Current results on volume per atom and maximum zone-centre phonon frequency without LO shift for crystals of two elements

I have now computed volume per atom and maximum zone-centre phonon frequency without LO shift for 10 crystals of two elements with rev-vdW-DF2, running VASP, and the results are collected in the following table. The mean atomic mass column is taken from the formulas and not from any of the runs.

| crystal | volume per atom (Å³) | mean atomic mass (u) | max. phonon at Γ, no LO shift (cm⁻¹) |
|---|---|---|---|
| MoSe2 (R3m) | 20.472 | 84.63 | 341 |
| AsP5 (Cm) | 20.038 | 38.30 | 453 |
| BaSn2 (CdI2 type) | 35.343 | 124.92 | 150 |
| CuN2 (fluorite) | 9.064 | 30.52 | 339 |
| GaSe (P-6m2) | 24.911 | 74.35 | 297 |
| PdTe2 (CdI2 type) | 24.698 | 120.54 | 177 |
| ZrS (rock salt) | 17.669 | 61.64 | 253 |
| MoS2 (P6_3/mmc) | 17.840 | 53.36 | 462 |
| NiO (P4/nmm) | 10.358 | 37.35 | 607 |
| InAs (zinc blende) | 29.102 | 94.87 | 202 |

On the whole, a lower mean atomic mass is mostly found in the crystals whose maximum zone-centre phonon frequency without LO shift is higher. The trend does not hold for MoS2 and CuN2. Although the maximum zone-centre phonon frequency without LO shift of MoS2 is higher (462 cm⁻¹ compared with 339 cm⁻¹), its mean atomic mass of 53.36 u is higher than the 30.52 u of CuN2.